**The mean nearest-neighbour distance and surface energy of films with (001) faces that contain aluminium**

For 7 films with (001) faces that contain aluminium, the mean nearest-neighbour distance and surface energy were calculated with EAM in LAMMPS, and the results are collected in the following table.

```
crystal,crystal structure,film,mean nearest-neighbour distance (Å),surface energy (J/m²)
AlCu(001),C2/m,4.3 Å,2.4130,1.44
AlCu3(001),Pmmn,9.0 Å,2.5070,1.35
AlCu5(001),P2/m,19.0 Å,2.5476,1.30
Al4Ni(001),I4/m,9.7 Å,2.6030,1.22
TiAl2(001),I4_1/amd,6.0 Å,2.7912,1.08
Al4Cu(001),Immm,21.1 Å,2.6535,1.02
Al(001),fcc,12.0 Å,2.8304,0.94
```

The surface energy and the mean nearest-neighbour distance are broadly related in the opposite sense, a higher surface energy usually going with a smaller mean nearest-neighbour distance. An exception is provided by TiAl2(001) and Al4Cu(001). The surface energy is higher for TiAl2(001), at 1.08 J/m² compared with 1.02 J/m², yet the mean nearest-neighbour distance of TiAl2(001) is larger, at 2.7912 Å compared with 2.6535 Å. Averaged over the 4 crystals that contain copper, the surface energy amounts to 1.28 J/m². For the rest of the table the corresponding mean is 1.08 J/m².